**Table of density of states near the Fermi level and defect formation energy for point defects in crystals that contain silicon**

Below are 10 point defects in crystals that contain silicon. For each one the density of states near the Fermi level and defect formation energy were calculated with PBE, using GPAW 26.7.0.

| crystal | crystal structure | defect | DOS within 0.4 eV of the Fermi level (states/eV per atom) | defect formation energy (eV) |
|---|---|---|---|---|
| Si7Ge | R3 | Ge-on-Si antisite (site 1 of 3), cell of 32 atoms | 0.12 | −1.3 |
| Si2GeC | P3m1 | Si-on-C antisite, cell of 36 atoms | 0.21 | −0.7 |
| Co2NiSi6 | P-3m1 | Co interstitial, cell of 37 atoms | 0.24 | 0.1 |
| Si2GeSnC2 | P3m1 | Ge vacancy, cell of 23 atoms | 0.18 | 0.2 |
| MoSiGe | I4mm | Ge-on-Si antisite, cell of 27 atoms | 0.20 | 0.5 |
| Si5GeC2 | Pmm2 | C vacancy (site 2 of 2), cell of 31 atoms | 0.17 | 1.4 |
| PdPt3Si4 | Pm | Pd vacancy, cell of 31 atoms | 0.27 | 1.6 |
| NbPd2MoSi2 | Pmn2_1 | Si vacancy (next to 2 Mo, 3 Nb and 4 Pd), cell of 23 atoms | 0.59 | 2.4 |
| Co3NiSi8 | Cmmm | Co vacancy (site 2 of 2), cell of 23 atoms | 0.28 | 2.6 |
| PtSi | Pnma | Si interstitial, cell of 33 atoms | 0.33 | 6.0 |

The defect formation energy ranges from −1.3 eV for the Ge-on-Si antisite in Si7Ge to 6.0 eV for the Si interstitial in PtSi. Sort the crystals by defect formation energy. The density of states near the Fermi level then mostly grows as well. So a higher defect formation energy tends to mean a higher density of states near the Fermi level. Not every pair follows the trend. Take the C vacancy in Si5GeC2 and the Si-on-C antisite in Si2GeC, with a defect formation energy of 1.4 eV and −0.7 eV. The density of states near the Fermi level values are 0.17 states/eV per atom and 0.21 states/eV per atom. So the density of states near the Fermi level of the C vacancy in Si5GeC2 is lower, against the trend. The Ge-on-Si antisite in MoSiGe and the Co interstitial in Co2NiSi6 give a second exception. The Ge-on-Si antisite in MoSiGe has the higher defect formation energy, 0.5 eV against 0.1 eV. Yet its density of states near the Fermi level is lower, at 0.20 states/eV per atom against 0.24 states/eV per atom for the Co interstitial in Co2NiSi6. We treat neutral defects only. Atoms are exchanged with the pure elements, and the energies are given on that basis.